Ionisation energy and minimum direct gap for a set of films with (110) faces that contain selenium

The table below gives the ionisation energy and minimum direct gap of 8 films with (110) faces that contain selenium. All values were calculated with HSE06 in VASP 6.6.1. Before these calculations, all structures were relaxed with r2SCAN.

\begin{tabular}{lrrrr}
\hline
crystal & crystal structure & film & ionisation energy (eV) & minimum direct gap (eV) \\
\hline
TlCuSe2(110) & I-42d & 8.3 Å & 5.4 & 0.7 \\
InCuSe2(110) & I-42d & 6.1 Å & 5.8 & 2.0 \\
HgSe(110) & zinc blende & 10.9 Å & 5.8 & 1.0 \\
InAgSe2(110) & I-42d & 10.7 Å & 6.3 & 1.9 \\
GaCuSe2(110) & I-42d & 4.0 Å & 6.3 & 3.1 \\
PbSe(110) & rock salt & 11.0 Å & 4.8 & 0.7 \\
ZnCu2GeSe2S2(110) & Pmn2\_1 & 10.0 Å & 5.6 & 2.1 \\
SnSe(110) & rock salt & 8.4 Å & 4.9 & 1.3 \\
\hline
\end{tabular}

There is a tendency for the minimum direct gap to be larger when the ionisation energy is higher. Compare InAgSe2(110) with ZnCu2GeSe2S2(110). The ionisation energy of InAgSe2(110) is higher (6.3 eV against 5.6 eV), while its minimum direct gap is smaller (1.9 eV against 2.1 eV), contrary to the tendency.